**A survey of crystals of space group P-4m2 that contain carbon: computed lattice parameter a, elastic constant C11 and formation energy**

The table below collects the lattice parameter a, elastic constant C11 and formation energy of 10 crystals of space group P-4m2 that contain carbon, all of which were calculated at the MACE-MPA-0 level with MACE.

| crystal | a (Å) | C11 (GPa) | formation energy (eV/atom) |
|---|---|---|---|
| TiSi3C4 | 3.1494 | 352 | −0.1472 |
| VWC2 | 3.1878 | 246 | 0.1518 |
| TaSiC2 | 3.1896 | 260 | 0.1021 |
| NbSnC2 | 3.5160 | 145 | 0.4746 |
| Mg2Fe3Co3C2 | 3.8100 | 296 | −0.0376 |
| V3Ga2Fe3C2 | 3.8575 | 363 | −0.1987 |
| Mg2Co3Pd3C2 | 3.9495 | 242 | −0.0589 |
| ScInCdC2 | 3.9499 | 100 | 0.7715 |
| GePb2C | 4.0445 | 85 | 0.8879 |
| Mn3In2Ru3C2 | 4.0491 | 295 | 0.0098 |

In most of these crystals a higher elastic constant C11 is matched by a lower formation energy, although this holds as a tendency rather than a rule. One pair that goes against it is TaSiC2 and Mg2Co3Pd3C2. Although TaSiC2 has the higher elastic constant C11, 260 GPa compared with 242 GPa, its formation energy of 0.1021 eV/atom is higher than the −0.0589 eV/atom of Mg2Co3Pd3C2.

Calculations of this kind do not show whether all of these crystals can be made, and some of them exist only on paper.